# Maximum atomic spin moments for a set of crystals of three elements

This table contains maximum atomic spin moments of 18 crystals of three elements. The values come from optB88-vdW calculations run in SIESTA 5.4.2. The crystal structures were relaxed with PBEsol beforehand. Mean atomic masses are derived from the formulas, not from the calculations.

```
crystal	max. spin moment of an atom (μB)	mean atomic mass (u)
MnCuO2 (P-1)	3.49	37.6
Fe2CoPd (Pmma)	2.89	69.3
Fe4Co3Rh (P4/mmm)	2.84	62.9
Cr2CuS4 (I4_1/amd)	2.73	42.3
Fe2CoPd (Cmcm)	2.69	69.3
Fe6NiPd (P4/mmm)	2.64	62.5
Fe2CoNi (Pmma)	2.50	57.3
SrMnO3 (cubic perovskite)	2.33	38.1
Fe3NiN (Pm-3m)	2.33	48.0
Mn4Fe5Pt (P4/mmm)	2.10	69.4
Co3Ni2Rh (Amm2)	1.72	66.2
Zr7VN8 (P-3m1)	1.59	50.1
Rb4MoS4 (P-43m)	1.34	62.9
BaNiSe2 (R-3m)	1.18	88.5
HfV3O8 (Pmmm)	1.08	38.3
TiVO4 (Pc)	0.90	27.1
TiRuO4 (Cmmm)	0.65	35.5
TiTaO4 (Cmmm)	0.43	48.8
```

Sorting the entries by mean atomic mass does not produce any clear trend in maximum atomic spin moment. MnCuO2 has the largest maximum atomic spin moment, at 3.49 μB. TiTaO4 has the smallest, at 0.43 μB.